Formation energy and band gap for a set of crystals of space group I-4

For 12 crystals of space group I-4, the formation energy and band gap were calculated with r2SCAN, using GPAW, and are given below.

```
crystal     formation energy (eV/atom)  band gap (eV)
NaLaW2O8                       -2.7602            4.5
LaScNb2O8                      -3.3552            4.0
AlPS4                          -0.7047            2.8
MgCd4S5                        -0.9892            2.0
Be2GeSnAs4                     -0.2482            0.9
BeAg2SnSe4                     -0.4503            0.8
Si9Sn                           0.0427            0.8
HfGe5Pb4                        0.2619            0.3
InTlAg2S4                      -0.4210            0.2
BeHgSn2As4                     -0.1391            0.1
Hg5Te4Se                       -0.2362            0.0
ZnAu2SnS4                      -0.3380            0.0
```

Splitting the table into the 5 crystals that contain tin and the rest gave mean band gaps of 0.5 eV and 2.0 eV. Crystals with a larger band gap mostly had a lower formation energy. Si9Sn and ZnAu2SnS4 went against this. With a band gap of 0.8 eV, Si9Sn exceeded ZnAu2SnS4, at 0.0 eV, yet the formation energy of Si9Sn was 0.0427 eV/atom and thus higher than the -0.3380 eV/atom of ZnAu2SnS4.